# Films that contain chlorine: electron affinity and ionisation energy

For 8 films that contain chlorine we calculated electron affinity and ionisation energy with LDA, using CP2K 2026.2, and collected the results in the table. All structures used here come from a prior relaxation with r2SCAN.

\begin{tabular}{lrrrr}
\hline
crystal & crystal structure & film & electron affinity (eV) & ionisation energy (eV) \\
\hline
CsAgCl2(001) & Cmcm & 5.5 Å & 3.038 & 5.6 \\
Na3BrCl2(110) & I4/mmm & 5.7 Å & 2.362 & 7.0 \\
Cs2SnCl6(111) & Fm-3m & 11.9 Å & 4.283 & 6.9 \\
Rb2CuBr2Cl2(001) & Cmce & 3.6 Å & 5.132 & 6.0 \\
CdHClO(11-20) & P6\_3mc & 9.1 Å & 4.522 & 7.2 \\
CsCrCl3(100) & C2/m & 18.6 Å & 3.165 & 3.3 \\
Si2Ge2Cl(0001) & – & 13 Å, H-capped, Cl at the surface & 5.559 & 6.0 \\
Mg2PCl(11-20) & P-6m2 & 9.0 Å & 3.812 & 5.2 \\
\hline
\end{tabular}

Of all entries, CdHClO(11-20) has the highest ionisation energy (7.2 eV) and CsCrCl3(100) the lowest ionisation energy (3.3 eV). The ionisation energies do not follow the electron affinities in any recognisable pattern.